# Crystals that contain silver: minimum optical phonon frequency, mean nearest-neighbour distance and formation energy

Below are 11 crystals that contain silver with their minimum optical phonon frequency, mean nearest-neighbour distance and formation energy. We computed them with LDA, using SIESTA.

| crystal | structure | min. optical phonon at Γ (cm⁻¹) | mean nearest-neighbour distance (Å) | formation energy (eV/atom) |
|---|---|---|---|---|
| AgPt | WC type | 63.64 | 2.74 | -0.034 |
| CuAgI2 | P3m1 | 23.59 | 2.62 | -0.351 |
| Mg2AgSb | Heusler | 74.23 | 2.97 | -0.152 |
| NaAg2 | cubic Laves | 61.81 | 2.90 | -0.056 |
| AgMo | WC type | 102.68 | 2.72 | 0.485 |
| GaAg2BiO4 | P-3m1 | 11.44 | 2.08 | -1.112 |
| InAgAu3 | P3m1 | 58.52 | 2.71 | 0.005 |
| Ti2Ag | I4/mmm | 137.19 | 2.77 | -0.097 |
| Cu2Ag | cubic Laves | 87.08 | 2.53 | 0.071 |
| In2CuAgS4 | I-4 | 50.26 | 2.34 | -0.591 |
| NiAgIr2 | P4/mmm | 114.14 | 2.63 | 0.438 |

The minimum optical phonon frequency is highest for Ti2Ag, with 137.19 cm⁻¹, and lowest for GaAg2BiO4, with 11.44 cm⁻¹. In most cases, the crystal with the higher minimum optical phonon frequency also has the higher formation energy. The trend fails for Mg2AgSb and InAgAu3. Mg2AgSb has the higher minimum optical phonon frequency of the two, 74.23 cm⁻¹ against 58.52 cm⁻¹. Still, its formation energy is lower, at -0.152 eV/atom against 0.005 eV/atom. This also happens for Ti2Ag and Cu2Ag. Ti2Ag has the higher minimum optical phonon frequency, 137.19 cm⁻¹ compared with 87.08 cm⁻¹. Still, the formation energy of Ti2Ag is lower, -0.097 eV/atom compared with 0.071 eV/atom.